Point defects in crystals that contain sulfur: maximum gap near the Fermi level, maximum shift of a host atom and defect formation energy

For each of 19 point defects in crystals that contain sulfur, the table gives maximum gap near the Fermi level, maximum shift of a host atom and defect formation energy. Values are results of PBEsol calculations carried out with the unnamed plane-wave code.

```
crystal      crystal structure                                                                defect  max. gap near the Fermi level (eV)  max. shift of a host atom (Å)  defect formation energy (eV)
MgS                     P6_3mc                            Mg vacancy (site 2 of 4), cell of 47 atoms                                2.86                            0.1                          6.24
Zn2CdS3                  I-4m2                            S vacancy (next to 4 Zn), cell of 29 atoms                                1.87                            0.5                          3.81
Cd2SeS                   P-4m2                                    S-on-Se antisite, cell of 32 atoms                                0.71                            0.1                         -0.15
W4SeS7                       –                      S vacancy (site 2 of 3), sheet, cell of 35 atoms                                1.37                            0.1                          3.08
LiHS                      Ama2                                     Li interstitial, cell of 49 atoms                                3.14                            0.6                          0.73
MgZr2PbS6                 Pmm2                                     Pb interstitial, cell of 31 atoms                                0.78                            0.5                          0.22
Cd3SeS2                   P3m1                                     Ne interstitial, cell of 55 atoms                                0.65                            0.1                          0.93
CaLa2S4                  I-42d                                           S vacancy, cell of 27 atoms                                1.64                            0.2                          4.10
ZnS                        R3m                                      S interstitial, cell of 31 atoms                                1.28                            1.3                          3.92
Zn3Cd4SeS6                 R3m                             S vacancy (site 5 of 6), cell of 41 atoms                                0.69                            0.7                          3.79
Ge2SeS                       –            Ge vacancy (next to 2 S and 1 Se), sheet, cell of 35 atoms                                0.96                            0.3                          0.79
Zn3CdSeS3                   Cm                                      S interstitial, cell of 33 atoms                                1.13                            0.9                          1.91
Cd5HgSe5S                   R3                            Se vacancy (site 3 of 3), cell of 23 atoms                                0.60                            1.2                          2.28
Zn2SeS                    P3m1                                     Zn interstitial, cell of 37 atoms                                0.85                            0.1                          2.64
FeS2                      Pnnm                                          Fe vacancy, cell of 23 atoms                                0.21                            0.1                          3.35
Ca4ZrHf3S12                 Pm                            S vacancy (site 7 of 12), cell of 39 atoms                                0.48                            0.4                          3.26
PtSnTeSe2S                   –                                   Te vacancy, sheet, cell of 35 atoms                                0.52                            0.3                          1.63
MgCdSeS                   Pmm2                                    S-on-Se antisite, cell of 32 atoms                                1.60                            0.1                         -0.29
ZnCd3S4                  P-42m  S vacancy, −0.5% biaxial strain in the (001) plane, cell of 31 atoms                                1.88                            0.6                          2.53
```

The defect formation energy and the maximum gap near the Fermi level show no consistent trend with respect to each other here. At the upper end of the maximum gap near the Fermi level range is the Li interstitial in LiHS with 3.14 eV. At the lower end is the Fe vacancy in FeS2 with 0.21 eV. Only neutral defects are considered. Atoms are exchanged with the pure elements.